**Point defects in crystals that contain lead: maximum shift of a host atom and outward shift of the neighbours**

The maximum shift of a host atom and outward shift of the neighbours of 19 point defects in crystals that contain lead were obtained from PET-OMat-S calculations run in UPET, and the results are tabulated here.

```
crystal     crystal structure                                                     defect  max. shift of a host atom (Å)  mean outward shift of neighbours (Å)
GaPb3                P6_3/mmc                        Pb-on-Ga antisite, cell of 24 atoms                           0.06                                 0.051
Pb4TeS3                  Amm2                        Pb-on-Te antisite, cell of 32 atoms                           0.07                                -0.015
Lu2Pd2Pb               P4/mbm                               Lu vacancy, cell of 29 atoms                           0.09                                -0.003
Zr5CdPb3             P6_3/mcm                        Cd-on-Pb antisite, cell of 36 atoms                           0.10                                -0.010
InPt5Pb                P4/mmm         In-on-Pt antisite (12-fold site), cell of 28 atoms                           0.12                                 0.013
SnPb6Se6S                 R3m                 Pb vacancy (site 4 of 6), cell of 41 atoms                           0.14                                 0.095
CaPb3              Cu3Au type                        Ca-on-Pb antisite, cell of 32 atoms                           0.16                                 0.025
SnPb4TeSe4                 Cm                 Pb vacancy (site 4 of 4), cell of 29 atoms                           0.17                                 0.131
SnPb4S5                  Immm                  S vacancy (site 3 of 3), cell of 29 atoms                           0.20                                -0.038
SnPbTe2                  R-3m                        Sn-on-Te antisite, cell of 28 atoms                           0.21                                -0.147
Pb7Te2S5                 C2/m                 Pb vacancy (next to 6 S), cell of 27 atoms                           0.26                                 0.178
Pb5SeS4                  C2/m  S-on-Pb antisite (next to 4 S and 2 Se), cell of 30 atoms                           0.31                                 0.042
Ag5Pb2O6                P-31m          Pb-on-Ag antisite (3-fold site), cell of 26 atoms                           0.31                                -0.047
PbS                 rock salt                         S-on-Pb antisite, cell of 32 atoms                           0.32                                 0.041
Ca2PbO4                  Pbam                               Pb vacancy, cell of 27 atoms                           0.32                                 0.281
HgPbS2                    R3m                        Hg-on-Pb antisite, cell of 28 atoms                           0.43                                 0.078
GePb              zinc blende                               Ge vacancy, cell of 31 atoms                           0.46                                -0.461
GePb3C2                  P3m1                               Ge vacancy, cell of 23 atoms                           0.71                                -0.333
Au2PbP2                  Cmcm                                P vacancy, cell of 29 atoms                           1.82                                 0.042
```

The outward shifts of the neighbours did not follow the maximum shifts of a host atom in any clear way. The calculated outward shift of the neighbours was largest for the Pb vacancy in Ca2PbO4 (0.281 Å) and smallest for the Ge vacancy in GePb (-0.461 Å).